Listed below are the ionisation energy, band gap, electron affinity and mean nearest-neighbour distance of 15 films with (11-20) faces. The numbers come from calculations with PBEsol as the method and VASP as the code.

| crystal | crystal structure | film | ionisation energy (eV) | band gap (eV) | electron affinity (eV) | mean nearest-neighbour distance (Å) |
|---|---|---|---|---|---|---|
| SrGeTeO6(11-20) | P312 | 7.6 Å | 6.8 | 1.5 | 5.3 | 1.92 |
| ZrZnO3(11-20) | R3c | 7.9 Å | 6.5 | 3.2 | 3.3 | 1.97 |
| Al2AsP(11-20) | P3m1 | 7.9 Å | 5.7 | 1.7 | 4.0 | 2.36 |
| ZnSiN2(11-20) | R3m | 6.1 Å | 5.7 | 1.4 | 4.2 | 1.75 |
| Mg3ZnS4(11-20) | P-6m2 | 6.3 Å | 5.7 | 2.3 | 3.4 | 2.38 |
| YTlS2(11-20) | R-3m | 4.0 Å | 5.4 | 2.4 | 3.0 | 2.67 |
| AlB3N4(11-20) | P3m1 | 6.7 Å | 5.4 | 2.3 | 3.1 | 1.54 |
| AlGaInN3(11-20) | P3m1 | 9.8 Å | 5.4 | 1.0 | 4.3 | 1.91 |
| Cd2SnPb2S5(11-20) | R3m | 4.0 Å | 5.1 | 1.9 | 3.2 | 2.56 |
| Hg2TeSe(11-20) | R3m | 6.7 Å | 5.1 | 0.7 | 4.4 | 2.66 |
| ZnCdNF(11-20) | P3m1 | 6.8 Å | 4.9 | 0.1 | 4.8 | 2.03 |
| AlGa2InSb4(11-20) | P3m1 | 8.8 Å | 4.9 | 0.9 | 3.9 | 2.66 |
| Ga2InSb3(11-20) | P3m1 | 6.6 Å | 4.6 | 0.0 | 4.6 | 2.68 |
| InCuO2(11-20) | R-3m | 8.3 Å | 4.6 | 0.3 | 4.3 | 1.90 |
| Sr2SO(11-20) | R-3m | 7.8 Å | 4.2 | 2.3 | 1.9 | 2.48 |

Of all crystals in the table, ZrZnO3(11-20) has the largest band gap, at 3.2 eV, and Ga2InSb3(11-20) the smallest, at 0.0 eV. The band gap and the electron affinity move mostly in opposite directions: a larger band gap usually goes with a smaller electron affinity. The band gap of SrGeTeO6(11-20) is larger than that of InCuO2(11-20), 1.5 eV compared with 0.3 eV, and still its electron affinity is larger: 5.3 eV for SrGeTeO6(11-20), 4.3 eV for InCuO2(11-20). If only the 4 crystals that contain indium are taken, the mean band gap is 0.6 eV. For the crystals that remain it is 1.8 eV.